**Results for point defects in crystals that contain oxygen: distance to the site's neighbours and change in volume per atom**

For 12 point defects in crystals that contain oxygen, the distance to the site's neighbours and change in volume per atom were calculated with Quantum ESPRESSO 7.5 at the PBEsol level. The results are given in the table.

\begin{tabular}{lrrrr}
\hline
crystal & crystal structure & defect & mean distance to neighbours (Å) & change in volume (\%) \\
\hline
WMoO6 & P4mm & 16.7\% P, +1.5\% biaxial strain in the (001) plane & 2.27 & 26.020 \\
InGaZnO4 & R3m & Sb-doped, cell of 28 atoms & 2.19 & 4.826 \\
SrCrO4 & P2\_1/c & Ba-doped, cell of 24 atoms & 2.76 & 3.591 \\
Ta3SbO10 & Pmm2 & 5\% F & 2.03 & 1.752 \\
CrGaO3 & R3c & 12.5\% Ge & 1.95 & 0.755 \\
Ga3PO7 & R3m & N-doped, cell of 33 atoms & 1.64 & 0.680 \\
MgZn7O8 & P3m1 & Fe-doped, cell of 48 atoms & 1.95 & 0.278 \\
ZrTiPb2O6 & Amm2 & 8.33\% N & 2.15 & 0.249 \\
MgZn2O3 & P3m1 & Al-doped, cell of 36 atoms & 1.81 & 0.089 \\
Ca3GeO & Imma & Si-doped, cell of 30 atoms & 3.30 & -0.134 \\
SiBi12O20 & I23 & H-doped, cell of 33 atoms & 2.23 & -0.679 \\
ZrHfO4 & Cmmm & Ti-doped, cell of 24 atoms & 1.99 & -2.405 \\
\hline
\end{tabular}

The distance to the site's neighbours and the change in volume per atom appear to be unrelated within this set. Of all entries, Si-doped Ca3GeO has the largest distance to the site's neighbours and N-doped Ga3PO7 the smallest, with 3.30 Å and 1.64 Å respectively. Although WMoO6 with 16.7% P and H-doped SiBi12O20 have almost equal distances to the site's neighbours (2.27 Å and 2.23 Å), a clear difference in the change in volume per atom is found, with 26.020 % against -0.679 %.